I run r2SCAN+rVV10 calculations in the unnamed plane-wave code for 9 point defects in crystals that contain copper, and the table shows the resulting change in volume per atom, distance to the site's neighbours and density of states near the Fermi level.

```
crystal	crystal structure	defect	change in volume (%)	mean distance to neighbours (Å)	DOS within 0.4 eV of the Fermi level (states/eV per atom)
TiAlCu2	Heusler	Ni-doped, cell of 32 atoms	-0.450	2.55	0.4
MgCu2O3	Pmmn	N-doped, cell of 48 atoms	-0.152	1.97	0.3
Cu4Pd	C2/m	Au-doped, cell of 30 atoms	0.745	2.61	0.3
SrCuO2	P4/mmm	F-doped, cell of 32 atoms	0.773	2.07	0.2
V3Cu2	I4/mmm	Pd-doped, cell of 25 atoms	1.056	2.73	0.7
CuPd2Sn	P4/mmm	25% Pb	1.404	2.82	0.4
Al8NiCuMo2	P4/mmm	Sn-doped, cell of 24 atoms	1.446	2.88	0.2
Ti2Al2NiCu2Ir	P-4m2	Cd-doped, cell of 32 atoms	2.055	2.66	0.5
Al7Cu	P2/m	Pb-doped, cell of 32 atoms	3.104	2.95	0.4
```

Pb-doped Al7Cu has the largest change in volume per atom in the table, 3.104 %, and Ni-doped TiAlCu2 the smallest, −0.450 %. On the whole, the distance to the site's neighbours rises with the change in volume per atom: where the change in volume per atom is larger, the distance to the site's neighbours tends to be larger too. Cd-doped Ti2Al2NiCu2Ir and CuPd2Sn with 25% Pb go against this: Cd-doped Ti2Al2NiCu2Ir has the larger change in volume per atom (2.055 % against 1.404 %), yet its distance to the site's neighbours is smaller, 2.66 Å against 2.82 Å.